The table summarizes PET-OMat-S results from UPET 0.3.1 for the Poisson's ratio, mean nearest-neighbour distance and elastic constant C11 of 9 crystals that contain platinum.

\begin{tabular}{lrrrr}
\hline
crystal & structure & Poisson's ratio & mean nearest-neighbour distance (Å) & C11 (GPa) \\
\hline
MnFe2Ni8Pt & P4mm & 0.2004 & 2.507 & 198.6 \\
DyPtBi & half-Heusler & 0.2793 & 2.918 & 141.5 \\
MnFe2Co5Pt2 & P4mm & 0.3100 & 2.471 & 250.5 \\
CoCu2Pt & P4mm & 0.3106 & 2.545 & 290.9 \\
FePdPt & P3m1 & 0.3121 & 2.638 & 282.8 \\
Ni5Pt3Si4 & P3m1 & 0.3538 & 2.358 & 294.8 \\
Al3CoAgPt & P4mm & 0.3796 & 2.599 & 152.0 \\
Fe2PdPt & P4mm & 0.4003 & 2.583 & 241.0 \\
Ga2CuPt & P4/mmm & 0.4302 & 2.682 & 122.6 \\
\hline
\end{tabular}

Broadly, crystals with a higher elastic constant C11 tend to have a smaller mean nearest-neighbour distance. FePdPt does not fit this tendency: its elastic constant C11 is higher than that of MnFe2Ni8Pt (282.8 GPa against 198.6 GPa), yet its mean nearest-neighbour distance is larger (2.638 Å against 2.507 Å). A similar case is CoCu2Pt compared with MnFe2Co5Pt2. Although the elastic constant C11 of CoCu2Pt is higher (290.9 GPa versus 250.5 GPa), its mean nearest-neighbour distance is larger, at 2.545 Å compared with 2.471 Å. The mean nearest-neighbour distance spans from 2.358 Å for Ni5Pt3Si4 up to 2.918 Å for DyPtBi.